# Table of band gaps for crystals of 5 elements

Here we look at 12 crystals of 5 elements. Their band gaps were calculated in Elk with PBEsol, and the table below shows the results. The mean atomic mass is included for comparison. It follows from the formula rather than from any calculation.

```
crystal,mean atomic mass (u),band gap (eV)
BaLaPbPO6 (F-43m),61,2.81
Zr2Ta2PC2N (P4/mmm),77,0.00
BaSrZrTiO6 (F-43m),46,2.40
HfTiTaNbN4 (P2/m),70,0.00
ZnCd3TeSe2S (Amm2),90,0.00
ScAlGaInN4 (P2/m),39,1.82
HfTiNbWN4 (P2/m),70,0.00
BaSrHfTiO6 (F-43m),55,2.48
BaNaHfNbO6 (F-43m),53,2.46
BaNaNbSnO6 (F-43m),47,3.36
TaNb2VAs2P2 (Pmm2),79,0.00
SrLaTiAlO6 (F-43m),40,2.88
```

If we split the table into the 6 crystals that contain oxygen and the remaining ones, the mean band gap is 2.73 eV for the first group and 0.30 eV for the second. As a rule, though not without exceptions, the crystals whose mean atomic mass is higher are those whose band gap is smaller. You can see an exception in BaLaPbPO6 and ScAlGaInN4: BaLaPbPO6 has the higher mean atomic mass of the two, 61 u compared with 39 u, and still its band gap (2.81 eV) is larger than that of ScAlGaInN4 (1.82 eV).